# Work function, density of states near the Fermi level and surface energy of films with (101) faces that contain platinum

The work function, density of states near the Fermi level and surface energy of 9 films with (101) faces that contain platinum are given below. Each value is a calculated result. The calculations used PBEsol in VASP.

<table>
<tr><th>crystal</th><th>crystal structure</th><th>film</th><th>work function (eV)</th><th>DOS within 0.2 eV of the Fermi level (states/eV per atom)</th><th>surface energy (J/m²)</th></tr>
<tr><td>PtPb4(101)</td><td>P4/nbm</td><td>8.9 Å</td><td>3.86</td><td>0.54</td><td>0.54</td></tr>
<tr><td>PtGe4(101)</td><td>P4/nbm</td><td>7.6 Å</td><td>4.40</td><td>0.30</td><td>0.70</td></tr>
<tr><td>Al4CuPt(101)</td><td>P4/mmm</td><td>10.1 Å</td><td>4.11</td><td>0.40</td><td>1.36</td></tr>
<tr><td>Pt2Si(101)</td><td>I4/mmm</td><td>13.1 Å</td><td>5.01</td><td>0.27</td><td>1.52</td></tr>
<tr><td>AuPt(101)</td><td>P4/mmm</td><td>3.7 Å</td><td>5.40</td><td>1.39</td><td>1.58</td></tr>
<tr><td>MnPt(101)</td><td>P4/mmm</td><td>8.9 Å</td><td>4.77</td><td>0.58</td><td>1.69</td></tr>
<tr><td>PdPt(101)</td><td>P4/mmm</td><td>11.2 Å</td><td>5.58</td><td>1.94</td><td>1.77</td></tr>
<tr><td>AlPt3(101)</td><td>I4/mcm</td><td>8.9 Å</td><td>5.28</td><td>0.87</td><td>1.99</td></tr>
<tr><td>FePt(101)</td><td>P4/mmm</td><td>17.5 Å</td><td>5.18</td><td>0.77</td><td>2.12</td></tr>
</table>

The surface energy mostly grows with the work function. A few crystals may break this pattern. Compare AuPt(101) with FePt(101). The work function is larger for AuPt(101), at 5.40 eV against 5.18 eV. The surface energy of AuPt(101), 1.58 J/m², is nevertheless lower than that of FePt(101), 2.12 J/m². The surface energy ranges from 0.54 J/m² to 2.12 J/m². The low end is PtPb4(101). The high end is FePt(101).